# Crystals of space group Cm: Debye temperature, estimated Vickers hardness and density

Listed here are Debye temperature, estimated Vickers hardness and density for 8 crystals of space group Cm. They were obtained from calculations with SevenNet 0.13.0 at the SevenNet-0+D3(BJ) level.

| crystal | elastic Debye temperature (K) | estimated Vickers hardness (GPa) | density (g/cm³) |
|---|---|---|---|
| AlIn2AsN2 | 262.65 | 3.54 | 5.7 |
| Al4SbAs3 | 304.13 | 4.10 | 3.9 |
| Al2GaB3N6 | 869.11 | 16.96 | 4.0 |
| GaIn4Sb3As2 | 165.97 | 2.04 | 5.6 |
| AlIn6As6P | 212.16 | 2.88 | 5.3 |
| AlGaInP3 | 330.56 | 4.46 | 3.9 |
| Al2In4AsPN4 | 282.41 | 3.87 | 5.4 |
| AlIn2PN2 | 305.38 | 4.26 | 5.2 |

In this set the Debye temperature and the estimated Vickers hardness rank the crystals in the same sequence, with no exceptions.